Here we look at 14 crystals that contain strontium. Their mean nearest-neighbour distance, formation energy and density, given in the table, come from calculations with SevenNet-l3i5 carried out in SevenNet. The mean atomic mass is fixed by the formula, so it is not among the calculated results.

| crystal | structure | mean nearest-neighbour distance (Å) | formation energy (eV/atom) | density (g/cm³) | mean atomic mass (u) |
|---|---|---|---|---|---|
| SrCrPbBiSe6 | F-43m | 2.738 | -0.42 | 5.97 | 102.96 |
| Sr4Te3Se | Pm-3m | 3.313 | -1.80 | 4.64 | 101.53 |
| BaSrTi2Se6 | P4/mmm | 2.733 | -1.39 | 5.08 | 79.45 |
| Sr6GeSnO2 | Pmma | 2.736 | -1.47 | 4.59 | 74.91 |
| SrZrPd4Si4 | P4mm | 2.569 | -0.71 | 6.76 | 71.69 |
| Sr2Ni3CuAs4 | C222 | 2.554 | -0.64 | 6.44 | 71.46 |
| BaSrHfSnO6 | P4_2/m | 2.221 | -2.80 | 7.16 | 61.81 |
| SrCaHfPbO6 | F-43m | 2.239 | -2.43 | 6.89 | 60.94 |
| Sr2HfRuO6 | C2/m | 2.130 | -2.58 | 6.92 | 55.08 |
| BaSrZr2O6 | Cmmm | 2.251 | -3.22 | 5.58 | 50.34 |
| SrRuO3 | Cmcm | 2.126 | -1.74 | 6.30 | 47.34 |
| Sr2ZrRuO6 | Amm2 | 2.177 | -2.45 | 5.61 | 46.35 |
| SrHfTi2O6 | P4/mmm | 2.067 | -2.71 | 6.55 | 45.78 |
| BaSrTi2O6 | Fm-3m | 2.161 | -3.11 | 5.44 | 41.67 |

- If we order the crystals by mean nearest-neighbour distance, the mean atomic mass mostly increases along the list, so a larger mean nearest-neighbour distance tends to come with a higher mean atomic mass.
- BaSrZr2O6 and BaSrHfSnO6 go against this tendency. BaSrZr2O6 has the larger mean nearest-neighbour distance (2.251 Å against 2.221 Å), yet its mean atomic mass is lower: 50.34 u against 61.81 u.
- Once more the tendency fails for Sr2ZrRuO6 and Sr2HfRuO6. Of the two, Sr2ZrRuO6 shows the larger mean nearest-neighbour distance, 2.177 Å against 2.130 Å, but Sr2ZrRuO6's mean atomic mass of 46.35 u is lower than the value of 55.08 u obtained for Sr2HfRuO6.
- Although the mean nearest-neighbour distance of SrCrPbBiSe6 (2.738 Å) is close to that of Sr6GeSnO2 (2.736 Å), the two crystals differ clearly in mean atomic mass, with 102.96 u and 74.91 u.
- Of all the crystals in the table, Sr4Te3Se has the largest mean nearest-neighbour distance, 3.313 Å, and SrHfTi2O6 the smallest, 2.067 Å.